Results for sheets that contain sulfur: band gap, electron affinity and ionisation energy

We calculate the band gap, electron affinity and ionisation energy of 10 sheets that contain sulfur with LDA, using PySCF 2.15.1, and collect the values in the table below. All calculations use structures relaxed beforehand with PBE+D3(BJ).

```
crystal                    form  band gap (eV)  electron affinity (eV)  ionisation energy (eV)
P2S3               single layer           2.08                    3.60                     5.7
GeS2                   2 layers           1.07                    4.42                     5.5
Bi2S3                  2 layers           1.16                    4.75                     5.9
PtS2                   5 layers           0.21                    4.93                     5.1
InS          parallel, S over S           1.30                    5.03                     6.3
PdPtS4             single layer           1.14                    5.10                     6.2
HfS3                   2 layers           0.93                    5.28                     6.2
ZrSeS    turned 180°, S over Se           0.36                    5.60                     6.0
HfS2                   5 layers           0.86                    5.65                     6.5
SnS2        parallel, S over Sn           1.18                    5.72                     6.9
```

Of all entries, SnS2 reaches the highest ionisation energy (6.9 eV), while PtS2 shows the lowest (5.1 eV). Crystals with a higher ionisation energy mostly have a larger electron affinity as well.

InS departs from this tendency: its ionisation energy is higher than that of ZrSeS (6.3 eV against 6.0 eV), yet its electron affinity is smaller (5.03 eV against 5.60 eV). A further exception is P2S3. Compared with PtS2, it shows a higher ionisation energy (5.7 eV versus 5.1 eV) but an electron affinity that is smaller (3.60 eV versus 4.93 eV).